## Films that contain phosphorus and their calculated work function and density of states near the Fermi level

The following table reports calculated values of the work function and density of states near the Fermi level for 12 films that contain phosphorus, obtained at the PBE level in Quantum ESPRESSO. The geometries entering these calculations stem from an earlier relaxation with PBEsol.

| crystal | crystal structure | film | work function (eV) | DOS within 0.2 eV of the Fermi level (states/eV per atom) |
|---|---|---|---|---|
| Ni3P2Te4(10-10) | – | 10 Å, P at the surface | 4.924 | 0.497 |
| WP2(010) | Cmc2_1 | 11.1 Å | 4.909 | 0.370 |
| CrP(100) | – | 8 Å, P at the surface | 4.894 | 0.975 |
| Co2P(001) | Pnma | 13.1 Å | 4.856 | 1.181 |
| MoP2(010) | Cmc2_1 | 22.3 Å | 4.797 | 0.214 |
| VP(10-10) | NiAs type | 10.7 Å | 4.733 | 0.870 |
| ZrCuSiP(100) | P4/nmm | 7.1 Å | 4.660 | 0.492 |
| Rh2P(111) | antifluorite | 19.0 Å | 4.636 | 0.341 |
| MoP(11-20) | WC type | 9.6 Å | 4.522 | 0.887 |
| Cr3SbP2(100) | – | 8 Å, Sb at the surface | 4.438 | 1.082 |
| LaIrP(110) | I4_1md | 5.8 Å | 3.235 | 0.478 |
| NaMnP(100) | P4/nmm | 5.6 Å | 3.220 | 0.534 |

Knowing the work function of a crystal in this set says little about its density of states near the Fermi level, since the two vary without any evident pattern. Of the crystals in the table, Ni3P2Te4(10-10) has the largest work function, at 4.924 eV, while NaMnP(100) has the smallest, at 3.220 eV. With almost matching work functions of 4.924 eV and 4.856 eV, Ni3P2Te4(10-10) and Co2P(001) nonetheless differ distinctly in density of states near the Fermi level (0.497 states/eV per atom versus 1.181 states/eV per atom).